Listed here are 12 crystals of space group Cm with their Young's modulus, maximum zone-centre phonon frequency without LO shift and minimum optical phonon frequency, calculated with SevenNet-0+D3(BJ) in SevenNet 0.13.0.

| crystal | Young's modulus (GPa) | max. phonon at Γ, no LO shift (cm⁻¹) | min. optical phonon at Γ (cm⁻¹) |
|---|---|---|---|
| Al2GaB3N6 | 293 | 1020.2 | 155 |
| MgZrTa2O8 | 86 | 940.9 | 77 |
| YSc4AlN6 | 282 | 722.9 | 132 |
| ScGa2InO6 | 95 | 691.1 | 72 |
| Zn3CdO4 | 84 | 525.3 | 63 |
| AlIn6As6P | 51 | 341.1 | 39 |
| Hf3Se2S4 | 63 | 323.3 | 57 |
| GaIn3TeSe3 | 29 | 239.9 | 23 |
| Ga5InTe6 | 26 | 235.9 | 30 |
| BiSb3Te3S3 | 28 | 232.2 | 23 |
| WMoTe4 | 47 | 225.6 | 46 |
| Bi3SbTe4S2 | 35 | 217.6 | 31 |

At 293 GPa, the Young's modulus of Al2GaB3N6 is the highest in the set. The Young's modulus of Ga5InTe6 is the lowest, at 26 GPa. There is a tendency for the Young's modulus to increase with the minimum optical phonon frequency. For Ga5InTe6 and GaIn3TeSe3 the order is not as expected. Ga5InTe6 has a higher minimum optical phonon frequency (30 cm⁻¹ against 23 cm⁻¹) and a lower Young's modulus (26 GPa against 29 GPa). For the 3 crystals that contain aluminium, the mean Young's modulus is 209 GPa, against 55 GPa for the rest.